### Degree of spin polarisation near the Fermi level and net spin moment per atom calculated for crystals of four elements

The table below gives the degree of spin polarisation near the Fermi level and net spin moment per atom for 9 crystals of four elements. All values were obtained from r2SCAN calculations carried out in the unnamed code. The structures entering the calculations were taken from an earlier relaxation with PBE.

```
crystal,structure,degree of spin polarisation (%),net moment per atom (μB)
ZnCoPdPt,Pmm2,39.64,0.6
Sr2TiRuO6,I4/m,100.00,0.2
TiRuPb2O6,Fm-3m,100.00,0.2
La2ScTiO6,I4/m,93.31,0.1
BaMnPbBi,Imm2,7.96,0.0
TiRuPb2O6,I4/m,100.00,0.2
Mn3Ni3AsP2,P-62m,5.80,1.2
Mn3Pd3AsP2,P-62m,52.04,1.3
Ba2TiRuO6,Fm-3m,100.00,0.2
```

Averaged over the 5 crystals that contain oxygen, the degree of spin polarisation near the Fermi level is 98.66 %, against 26.36 % for the others. No systematic correlation between the degree of spin polarisation near the Fermi level and the net spin moment per atom is apparent in these data.